The table below lists the mean nearest-neighbour distance, formation energy and effective electron mass of 16 crystals that contain bismuth, all calculated with optB88-vdW in SIESTA 5.4.2.

| crystal | mean nearest-neighbour distance (Å) | formation energy (eV/atom) | electron mass (mₑ) |
|---|---|---|---|
| KZr2BiO6 (P4/mmm) | 2.23 | -2.9575 | 0.5 |
| Ba2NbBiO6 (I4/m) | 2.20 | -2.8533 | 0.6 |
| CaMgBiF (P4/nmm) | 2.69 | -1.9824 | 0.7 |
| CaZnBiF (P4/nmm) | 2.61 | -1.8072 | 0.2 |
| GaBiO3 (cubic perovskite) | 2.12 | -1.5483 | 0.2 |
| LiBiO3 (R-3) | 2.13 | -1.2987 | 0.3 |
| NaBiO3 (R-3) | 2.20 | -1.2717 | 0.3 |
| Na2LiBi3S6 (C2/m) | 2.84 | -0.9849 | 0.2 |
| NaLi2Bi3S6 (C2/m) | 2.79 | -0.9799 | 0.3 |
| Bi2SeS2 (P2/m) | 2.85 | -0.5693 | 0.1 |
| GeBiSbS4 (Cm) | 2.69 | -0.5238 | 0.4 |
| Bi4TeSe2S3 (P2/m) | 2.88 | -0.4495 | 0.2 |
| Bi2TeSeS (Pm) | 2.94 | -0.4036 | 0.2 |
| GaBiTeSe2 (Cm) | 2.62 | -0.3769 | 0.3 |
| GeBiSbSe4 (Cm) | 2.82 | -0.3389 | 0.3 |
| Bi4Te3Se2S (Pm) | 2.97 | -0.3352 | 0.1 |

In terms of mean nearest-neighbour distance, GaBiO3 sits at the low end with 2.12 Å and Bi4Te3Se2S at the high end with 2.97 Å. There is a rough trend that the formation energy is higher where the mean nearest-neighbour distance is larger. The trend breaks for Na2LiBi3S6 and GaBiTeSe2. Na2LiBi3S6 has a mean nearest-neighbour distance of 2.84 Å and GaBiTeSe2 one of 2.62 Å, yet the formation energy is -0.9849 eV/atom for Na2LiBi3S6 and -0.3769 eV/atom for GaBiTeSe2, so lower for Na2LiBi3S6. KZr2BiO6 and GaBiO3 are a further case. With a mean nearest-neighbour distance of 2.23 Å against 2.12 Å, KZr2BiO6 has the larger mean nearest-neighbour distance, and still its formation energy is lower: -2.9575 eV/atom for KZr2BiO6, -1.5483 eV/atom for GaBiO3. With a mean nearest-neighbour distance of 2.61 Å for CaZnBiF and 2.62 Å for GaBiTeSe2, the two are almost equal there, yet the formation energy is -1.8072 eV/atom against -0.3769 eV/atom.